Crystals that contain tungsten and their minimum direct gap, effective hole mass and effective electron mass

For 9 crystals that contain tungsten, the minimum direct gap, effective hole mass and effective electron mass were calculated with LDA, using PySCF, and the results are collected in the following table. The crystal structures had been relaxed with PBE+D3(BJ) before these calculations. Of the quantities listed, only the mean atomic mass is obtained from the formula rather than from the calculations.

| crystal | structure | mean atomic mass (u) | minimum direct gap (eV) | hole mass (mₑ) | electron mass (mₑ) |
|---|---|---|---|---|---|
| WSe2 | P6_3/mmc | 113.9 | 1.58 | 0.67 | 0.4 |
| WSeS | P-3m1 | 98.3 | 1.77 | 0.68 | 0.5 |
| WMoSe4 | P-6m2 | 99.3 | 1.31 | 0.83 | 0.5 |
| W2TeSe3 | P2_1/m | 122.0 | 0.98 | 0.84 | 0.5 |
| WMoSe2S2 | P3m1 | 83.6 | 1.44 | 0.71 | 0.5 |
| WMoS4 | P-6m2 | 68.0 | 1.51 | 0.65 | 0.5 |
| WMo3S8 | P-6m2 | 60.7 | 1.55 | 0.72 | 0.6 |
| WMoSe4 | Pmma | 99.3 | 1.05 | 0.86 | 0.6 |
| W2Mo2TeSe7 | P3m1 | 103.3 | 0.96 | 1.06 | 0.7 |

W2Mo2TeSe7 shows the largest effective hole mass in the table (1.06 mₑ), while the smallest belongs to WMoS4 (0.65 mₑ). In general, a larger effective hole mass goes together with a smaller minimum direct gap. Not every pair follows this pattern. For WSeS the effective hole mass is 0.68 mₑ and for WMoS4 it is 0.65 mₑ, so WSeS has the larger effective hole mass, yet the minimum direct gap of WSeS, 1.77 eV, is larger than the 1.51 eV of WMoS4. Although the effective hole mass is almost equal for WMoSe4 (P-6m2) (0.83 mₑ) and W2TeSe3 (0.84 mₑ), the minimum direct gap differs markedly, at 1.31 eV against 0.98 eV. The 4 crystals that contain sulfur have a mean effective hole mass of 0.69 mₑ, while the others have one of 0.85 mₑ.